## A table of change in volume per atom and distance to the site's neighbours for point defects in crystals that contain germanium

Take 11 point defects in crystals that contain germanium. Their change in volume per atom and distance to the site's neighbours were worked out with PBE in GPAW, and that is what the table shows.

```
crystal   crystal structure                                                               defect  change in volume (%)  mean distance to neighbours (Å)
SiGe3Sn2               P3m1                                           Ga-doped, cell of 24 atoms                  -2.0                           2.4877
BaGaGeH                  Cm                    25% La, +4.5% biaxial strain in the (11-20) plane                  -1.3                           2.3863
Si2Ge3Sn               P3m1                                            P-doped, cell of 24 atoms                  -0.8                           2.5500
YAl2Ge2               P-3m1                                           Si-doped, cell of 30 atoms                  -0.4                           2.5174
Si3Ge                   R3m                   6.25% As, +4.5% biaxial strain in the (0001) plane                  -0.4                           2.5116
Si6GeC                 P3m1                                           Al-doped, cell of 32 atoms                   0.0                           2.3815
Si2GeSn                  Pm  Pb-doped, +1.5% biaxial strain in the (010) plane, cell of 32 atoms                   0.2                           2.6735
SiGe3                 P-3m1                                           As-doped, cell of 32 atoms                   1.3                           2.5504
Si3Ge2                 C2/m                                           Mg-doped, cell of 30 atoms                   2.0                           2.5821
Si3Ge4Sn               Amm2                    6.25% Bi, −2.4% biaxial strain in the (010) plane                   2.2                           2.7199
GeTe                    R3m                                                               25% Sb                   5.5                           3.0832
```

GeTe with 25% Sb comes out with the largest distance to the site's neighbours in the table, 3.0832 Å, while Al-doped Si6GeC has the smallest, 2.3815 Å. The distance to the site's neighbours and the change in volume per atom go the same way on the whole, in that the larger the one, the larger the other, as a rule rather than without fail. The tendency does not hold for every pair. P-doped Si2Ge3Sn has the larger distance to the site's neighbours (2.5500 Å against 2.3815 Å for Al-doped Si6GeC), yet its change in volume per atom of -0.8 % is smaller than that of Al-doped Si6GeC, at 0.0 %.